### Results for crystals of three elements: effective hole mass and minimum direct gap

For 12 crystals of three elements, the effective hole mass and minimum direct gap were calculated with PBEsol using FLEUR. The results are collected in the following table. Structural relaxation had been performed separately, with PBE, before the values reported here were computed. No calculation is involved in the mean atomic mass, which is fixed by the chemical formula.

| crystal | mean atomic mass (u) | hole mass (mₑ) | minimum direct gap (eV) |
|---|---|---|---|
| MgZnO2 (R-3m) | 30.4 | 1.08 | 2.664 |
| SnSiO4 (Cmmm) | 35.1 | 1.40 | 1.735 |
| Al4SbP3 (Amm2) | 40.3 | 0.26 | 0.452 |
| ScInO3 (R3c) | 41.6 | 1.81 | 2.632 |
| Ca3In2N4 (C2/c) | 45.1 | 0.38 | 0.790 |
| Y2InN3 (P-3m1) | 55.8 | 0.46 | 0.886 |
| SrMg2As2 (P-3m1) | 57.2 | 0.24 | 1.378 |
| NaBiO2 (R-3m) | 66.0 | 2.53 | 1.491 |
| SrMg2Sb2 (P-3m1) | 76.0 | 0.22 | 1.491 |
| Ca2PbBr6 (P-3m1) | 85.2 | 0.92 | 3.314 |
| Cs3Tl2Cl5 (P4/mmm) | 98.5 | 2.32 | 3.582 |
| SrMg2Bi2 (P-3m1) | 110.8 | 0.07 | 0.364 |

The largest effective hole mass in the table belongs to NaBiO2 (2.53 mₑ), whereas the smallest effective hole mass is found for SrMg2Bi2 (0.07 mₑ). Crystals with a larger effective hole mass tend to have a larger minimum direct gap as well, although the relation is not strict.

The trend does not hold for all pairs. The effective hole mass of NaBiO2 is larger than that of Ca2PbBr6 (2.53 mₑ against 0.92 mₑ), but its minimum direct gap is smaller (1.491 eV against 3.314 eV). Ca3In2N4 and SrMg2Sb2 also depart from the tendency. The effective hole mass of Ca3In2N4 is larger (0.38 mₑ compared with 0.22 mₑ), but its minimum direct gap is smaller, at 0.790 eV against 1.491 eV for SrMg2Sb2. Averaged over the 4 crystals that contain oxygen, the effective hole mass is 1.71 mₑ. The average for the other crystals is 0.61 mₑ. Along the series SrMg2As2 0.24 mₑ, SrMg2Sb2 0.22 mₑ, SrMg2Bi2 0.07 mₑ, in which a single element is replaced by the next one down its group, the effective hole mass falls at each step.